The table covers 17 crystals of space group C2/m. Their effective electron mass and volume per atom were obtained from calculations with PBE in VASP.

| crystal | electron mass (mₑ) | volume per atom (Å³) |
|---|---|---|
| Li2AgH3 | 0.13 | 9.07 |
| ZrSi3O8 | 1.06 | 9.19 |
| Mg3Zn2O5 | 0.28 | 9.83 |
| Sc2Al3GaN6 | 0.45 | 9.85 |
| YSc4Al2N7 | 0.30 | 11.24 |
| Sc7InN8 | 0.29 | 11.73 |
| Ga4SnO8 | 0.24 | 12.08 |
| Mg2GeSn2O8 | 0.29 | 12.18 |
| Mg2As2O7 | 0.40 | 12.29 |
| Mg2In2O5 | 0.25 | 12.31 |
| YScIn2N4 | 0.19 | 13.09 |
| Y2ScInN4 | 0.38 | 13.51 |
| Sr2ZrSnO6 | 0.49 | 13.98 |
| Ta2Zn2O7 | 1.20 | 14.01 |
| Mg4ZnSe5 | 0.29 | 20.58 |
| Mg3Zn2Hg3S8 | 0.24 | 21.48 |
| Cs2BrCl | 0.41 | 47.33 |

No systematic dependence of the volume per atom on the effective electron mass is apparent. Ta2Zn2O7 marks the upper end of the effective electron mass range with 1.20 mₑ, and Li2AgH3 the lower end with 0.13 mₑ.

Some of the crystals exist only on paper. The calculations do not settle which can be made.